The minimum direct gap, ionisation energy and electron affinity of films that contain gallium

The table below collects the minimum direct gap, ionisation energy and electron affinity of 10 films that contain gallium, all of them calculated with LAK in VASP. All structures had first been relaxed with PBE, and the present calculations were carried out on these relaxed structures.

| crystal | crystal structure | film | minimum direct gap (eV) | ionisation energy (eV) | electron affinity (eV) |
|---|---|---|---|---|---|
| GaInSb2(11-20) | R3m | 11.4 Å | 0.7 | 4.69 | 4.0 |
| AlGaIn2As4(010) | Cm | 6.3 Å | 1.0 | 5.33 | 4.5 |
| Ga2In3As5(100) | I-4m2 | 8.5 Å | 1.3 | 5.16 | 3.9 |
| Ga3SbAs2(11-20) | P3m1 | 8.4 Å | 1.3 | 5.03 | 3.8 |
| GaInSbAs(11-20) | P3m1 | 8.7 Å | 1.4 | 5.10 | 3.7 |
| Al2Ga2InAs5(010) | Cm | 8.2 Å | 1.6 | 5.44 | 3.8 |
| AlGa2As3(100) | I-4m2 | 4.1 Å | 2.0 | 5.63 | 3.6 |
| GaAlP2(11-20) | P3m1 | 9.7 Å | 2.4 | 6.01 | 3.7 |
| GaP(110) | zinc blende | 7.8 Å | 2.5 | 5.79 | 4.0 |
| AlGaO3(100) | C2/m | 17.7 Å | 3.8 | 7.25 | 3.4 |

The minimum direct gap and the ionisation energy tend to go together: where the minimum direct gap is larger, the ionisation energy is mostly higher as well. The tendency does not hold everywhere. Compared with AlGaIn2As4(010), GaInSbAs(11-20) has the larger minimum direct gap (1.4 eV against 1.0 eV) but an ionisation energy that is lower, 5.10 eV against 5.33 eV.